# Debye temperature, volume per atom and bulk modulus of crystals that contain niobium

The table below lists Debye temperature, volume per atom and bulk modulus for 13 crystals that contain niobium, calculated with MACE-MPA-0 in MACE.

```
crystal            elastic Debye temperature (K)  volume per atom (Å³)  bulk modulus (GPa)
NbMoN2 (P-3m1)                            688.28                  10.5                 377
Ti3NbC4 (Pm-3m)                           900.99                  10.5                 284
Ta3Nb5N8 (P3m1)                           606.05                  10.9                 405
TaNb4CN4 (P3m1)                           578.59                  11.1                 357
ZrNb3C2N2 (Pm)                            504.54                  11.7                 291
ScNbB2 (Pmc2_1)                           658.24                  12.2                 165
Hf2NbIrO8 (Cmm2)                          432.62                  12.3                 214
Ta2Nb4O15 (Cm)                            326.93                  13.4                  98
ZrHfNb2O8 (C222)                          329.98                  13.9                 136
NbSi2 (P6_222)                            661.71                  14.7                 229
Ti3NbAl12 (Im-3m)                         538.67                  15.6                 118
Nb6As5P (P-62m)                           472.24                  17.2                 164
Nb15Al (Pm-3m)                            195.34                  18.1                 164
```

Values of bulk modulus range from 98 GPa for Ta2Nb4O15 to 405 GPa for Ta3Nb5N8. The table shows a tendency for bulk modulus to be lower where volume per atom is larger. The tendency does not hold for Nb6As5P and Ta2Nb4O15. With volume per atom values of 17.2 Å³ and 13.4 Å³, the bulk modulus of Nb6As5P is higher: 164 GPa against 98 GPa. The same deviation appears for TaNb4CN4 and Ti3NbC4. With 11.1 Å³ against 10.5 Å³, the volume per atom of TaNb4CN4 is larger. Its bulk modulus, 357 GPa, is nevertheless higher than that of Ti3NbC4, 284 GPa. The 4 crystals that contain nitrogen have a mean bulk modulus of 358 GPa. The others average 175 GPa.